For 8 crystals of space group P4/mmm, the transverse speed of sound and mean nearest-neighbour distance given below were computed with VASP 6.6.1 at the PBEsol level.

| crystal | transverse speed of sound (km/s) | mean nearest-neighbour distance (Å) |
|---|---|---|
| CsKBr2 | 1.4 | 3.4738 |
| Hg2Pt | 1.4 | 2.7844 |
| HfZn2Ga | 2.7 | 2.7839 |
| CoAuSn4 | 1.6 | 2.7190 |
| Ta2VMo3 | 2.5 | 2.7128 |
| BaPbF4 | 2.0 | 2.5828 |
| HfTeF2 | 2.6 | 2.2231 |
| TiInN2 | 3.9 | 2.2035 |

The mean nearest-neighbour distance of HfTeF2 (2.2231 Å) is close to that of TiInN2 (2.2035 Å), whereas their transverse speed of sound values, 2.6 km/s and 3.9 km/s, are distinctly different. In general, the transverse speed of sound is lower where the mean nearest-neighbour distance is larger, although the relation is not strict. A counterexample is given by HfZn2Ga and BaPbF4. With a mean nearest-neighbour distance of 2.7839 Å, HfZn2Ga exceeds BaPbF4 (2.5828 Å) in this respect, but its transverse speed of sound, 2.7 km/s, is higher than the 2.0 km/s found for BaPbF4.